For this exercise we took 10 crystals that contain lead and calculated their density of states near the Fermi level, density, mean nearest-neighbour distance and formation energy with PBEsol, using VASP 6.6.1. The results are in the table.

```
crystal     structure  DOS within 0.2 eV of the Fermi level (states/eV per atom)  density (g/cm³)  mean nearest-neighbour distance (Å)  formation energy (eV/atom)
HfNbPb2O6        I4mm                                                       0.40              9.6                                 2.14                     -2.3462
CaNbSnPbO6      F-43m                                                       0.50              7.0                                 2.17                     -2.0960
TiPbTeO2         I4mm                                                       0.28              8.0                                 2.31                     -1.6073
SrIrPb2O6       Fm-3m                                                       0.59              8.8                                 2.16                     -1.2564
NdAuPb         P6_3mc                                                       2.12             12.0                                 2.94                     -0.6479
KScPb2Se6        Amm2                                                       0.20              5.0                                 2.73                     -0.6451
BaZrPb6        P4/mmm                                                       0.70             10.6                                 3.34                     -0.1959
ZnPbSbP          Pmm2                                                       0.16              6.4                                 2.52                      0.1060
Ta3Nb3Pb2         R32                                                       1.21             13.7                                 2.73                      0.1505
GeSnPb3C3        Pmm2                                                       0.19              8.7                                 2.31                      1.1200
```

The density of states near the Fermi level and the density tended to move together. Crystals whose density of states near the Fermi level was higher mostly had a density that was higher. The trend breaks for CaNbSnPbO6 and GeSnPb3C3. Although the density of states near the Fermi level of CaNbSnPbO6 is higher (0.50 states/eV per atom, compared with 0.19 states/eV per atom for GeSnPb3C3), the density of CaNbSnPbO6 is lower (7.0 g/cm³, compared with 8.7 g/cm³). The highest density in the table belonged to Ta3Nb3Pb2, with 13.7 g/cm³, and the lowest to KScPb2Se6, with 5.0 g/cm³.